The table below gives calculated mean nearest-neighbour distance, bulk modulus and formation energy for 11 crystals of space group Cm that contain carbon, obtained with PET-OMAD-S as implemented in UPET.

```
crystal,mean nearest-neighbour distance (Å),bulk modulus (GPa),formation energy (eV/atom)
Zr3HfC2N2,2.28,231,-1.53
Zr3Nb3CN5,2.19,255,-1.48
Ti4Mo4C5,2.08,216,-0.54
Si5SnC6,1.90,196,-0.02
TaSi3Ge2C2,2.04,142,0.07
Si4GeSnC6,1.91,190,0.09
Si7Ge3C4,2.00,132,0.14
Si8Sn3C,2.23,82,0.15
Si8Ge6SnC,2.27,82,0.16
Ge11C,2.29,72,0.19
Ge2Pb2C,2.32,31,0.59
```

Sorting the table by formation energy shows that the bulk modulus is mostly lower where the formation energy is higher, though not in every case. The trend does not hold for Zr3Nb3CN5 and Zr3HfC2N2. Although Zr3Nb3CN5 has the higher formation energy of the two (-1.48 eV/atom versus -1.53 eV/atom), its bulk modulus of 255 GPa is higher than that of Zr3HfC2N2 (231 GPa).